Calculations with PBEsol in Quantum ESPRESSO gave the density and lattice parameter c of 8 crystals of space group R-3c that contain sulfur, which are listed in the table.

| crystal | density (g/cm³) | c (Å) |
|---|---|---|
| In2S3 | 4.94 | 17.590 |
| AlGaS3 | 3.54 | 16.771 |
| AlInS3 | 4.15 | 16.359 |
| Al2S3 | 2.92 | 16.306 |
| Mn2S3 | 4.78 | 15.666 |
| LaAlS3 | 4.36 | 15.260 |
| Fe2S3 | 5.27 | 13.699 |
| Ca4PdS6 | 3.34 | 13.373 |

The largest lattice parameter c in the table belonged to In2S3 (17.590 Å), the smallest to Ca4PdS6 (13.373 Å). Sorting by the density did not bring the lattice parameter c into any clear order here.